## Calculated densities of states near the Fermi level of crystals of space group I4/mmm

Calculations with PBEsol in FLEUR MaX-R8.1 gave the densities of states near the Fermi level listed here for 16 crystals of space group I4/mmm. The structures had been relaxed beforehand with PBE. Unlike the other columns, the mean atomic mass was fixed by the formula alone.

```
crystal    mean atomic mass (u)  DOS within 0.2 eV of the Fermi level (states/eV per atom)
SrCaCu2O4                    40                                                       0.19
NbAl3                        43                                                       0.14
LaNi2P2                      64                                                       0.39
TaAl3                        65                                                       0.16
Zr2HfN3                      67                                                       0.32
ZrHf2CN2                     81                                                       0.25
LaCu2Ge2                     82                                                       0.29
SrPd2As2                     90                                                       0.41
PrNi2Sb2                    100                                                       3.19
YAu2Si2                     108                                                       0.24
Cd2SnTe3                    121                                                       0.29
Ba2Bi                       161                                                       0.64
Pb4P                        172                                                       0.44
Pb4As                       181                                                       0.49
Hf2Au                       185                                                       0.36
Bi4Sb                       192                                                       0.65
```

As a tendency, crystals with a higher mean atomic mass also showed a higher density of states near the Fermi level. A counterexample was YAu2Si2 compared with LaNi2P2. Its mean atomic mass of 108 u exceeded the 64 u of LaNi2P2, but its density of states near the Fermi level of 0.24 states/eV per atom was lower than the 0.39 states/eV per atom of LaNi2P2. The density of states near the Fermi level ranged from 0.14 states/eV per atom for NbAl3 to 3.19 states/eV per atom for PrNi2Sb2.